This table gives calculated distance to the site's neighbours and change in volume per atom for 11 carbon-doped crystals. All values come from LDA calculations that we run in CP2K 2026.2.

```
crystal,crystal structure,defect,mean distance to neighbours (Å),change in volume (%)
Al2B3As5,R3m,"C-doped, cell of 30 atoms",1.79,-4.882
Si5Ge3,Pm,"C-doped, cell of 32 atoms",2.00,-4.081
In3AsPN,P3m1,"C-doped, cell of 24 atoms",2.16,-4.029
Si4GeSn3,P-43m,"C-doped, cell of 32 atoms",1.99,-3.949
Al5AsP4,R3m,"C-doped, cell of 30 atoms",1.98,-3.636
Si,Cmcm,"C-doped, cell of 36 atoms",1.96,-3.362
GaAlP2,R3m,"C-doped, +4.5% biaxial strain in the (0001) plane, cell of 28 atoms",2.06,-2.072
SnO,P4/nmm,"C-doped, cell of 32 atoms",2.14,-0.544
Al2InPN2,P3m1,"C-doped, cell of 24 atoms",1.89,-0.160
InAlN2,P3m1,"C-doped, cell of 36 atoms",2.02,0.491
Si3Ge3N8,Pm,"C-doped, cell of 28 atoms",1.82,1.255
```

At 2.16 Å, the distance to the site's neighbours of C-doped In3AsPN is the largest distance to the site's neighbours in the table. The smallest distance to the site's neighbours belongs to C-doped Al2B3As5, with 1.79 Å. Sorting the crystals by distance to the site's neighbours does not bring the change in volume per atom into any clear order.